We calculate the elastic constant C12 and volume per atom of 15 crystals of space group P-3m1 with PET-OMat-S, using UPET, and collect the results in the table below.

| crystal | C12 (GPa) | volume per atom (Å³) |
|---|---|---|
| Nb2AlAsS4 | 58.3 | 19.10 |
| YScN2 | 92.4 | 13.11 |
| NaIrS2 | 55.2 | 18.42 |
| MnCo2RuGe2 | 138.2 | 12.67 |
| CaMg2P2 | 37.8 | 21.78 |
| NiWP2 | 129.8 | 13.65 |
| MnCrP2 | 98.1 | 12.45 |
| WMoN2 | 225.7 | 10.12 |
| Sn3TeSe2 | 24.9 | 29.37 |
| Ti2TaC2N | 155.4 | 10.38 |
| Zr3Al2W3C4 | 102.0 | 13.96 |
| CdPb2Te2Se | 35.5 | 31.31 |
| TaW3N4 | 272.0 | 10.48 |
| MgPb2Te2Se | 26.2 | 30.63 |
| Ni2IrSi6 | 127.0 | 14.12 |

In general, a larger volume per atom goes with a lower elastic constant C12 in this table. NiWP2 and MnCrP2 go against the tendency. The volume per atom of NiWP2 is larger (13.65 Å³, compared with 12.45 Å³), and still its elastic constant C12 is higher: 129.8 GPa compared with 98.1 GPa. Keep in mind that the calculations say nothing about whether each crystal can actually be made, and some exist only on paper.